Crystals of space group I4/mmm: density, bulk modulus and shear modulus

Below are 15 crystals of space group I4/mmm. For each, density, bulk modulus and shear modulus were calculated with PET-OMat-S, using UPET.

```
crystal   density (g/cm³)  bulk modulus (GPa)  shear modulus (GPa)
LaMnPb2             9.101               46.89                24.18
Nb2CrN3             7.402              270.04               110.30
Mg2ZnN2             3.863              107.46                59.46
AlGa2Fe9            7.823              113.94                42.03
Mg3H2Cl4            1.788               25.25                13.88
K3Cd2Cl7            2.703               23.09                 9.14
Zr7HfN8             7.987              239.93               129.89
Hf2VC3             10.713              240.84               171.44
CoCu3               8.929              150.52                55.19
Cu8Pt              10.558              152.71                51.36
Nb2VB3              6.411              231.06               126.99
NiW2               16.184              251.97                57.70
Nb7Ru               8.833              188.82                38.88
Zn5Te4S             5.982               29.09                 9.36
Li5BrCl4            2.385               29.04                19.02
```

Sorted by bulk modulus, the crystals show a mostly rising density. A crystal with a higher bulk modulus usually has a higher density. Nb2CrN3 does not follow this. Its bulk modulus is higher than that of Cu8Pt, 270.04 GPa against 152.71 GPa. Yet its density is lower: 7.402 g/cm³ against 10.558 g/cm³. Split the table by whether the crystals contain chlorine. The 3 that do have a mean density of 2.292 g/cm³. The others have a mean of 8.649 g/cm³.